### Crystals that contain phosphorus: band gap and formation energy

Using VASP 6.6.1 and the r2SCAN method, we computed the band gap and formation energy for 7 crystals that contain phosphorus, and the table gathers them in one place.

| crystal | structure | band gap (eV) | formation energy (eV/atom) |
|---|---|---|---|
| NaSrP | half-Heusler | 2.07 | -0.9708 |
| AlGa2P3 | Cc | 1.89 | -0.5860 |
| Al4GaAsP4 | R3m | 1.73 | -0.6724 |
| AgHgPS3 | Cc | 1.41 | -0.2067 |
| In8Sb6AsP | Imm2 | 0.00 | -0.2477 |
| Y3InP2N2 | P4/mmm | 0.00 | -1.0979 |
| TaNb3P4 | Cc | 0.00 | -1.0796 |

The formation energy does not appear to follow the band gap in any clear way for this set of crystals.

Whether every crystal listed here can actually be made is a question these calculations do not answer, and some of them have so far existed only in theory.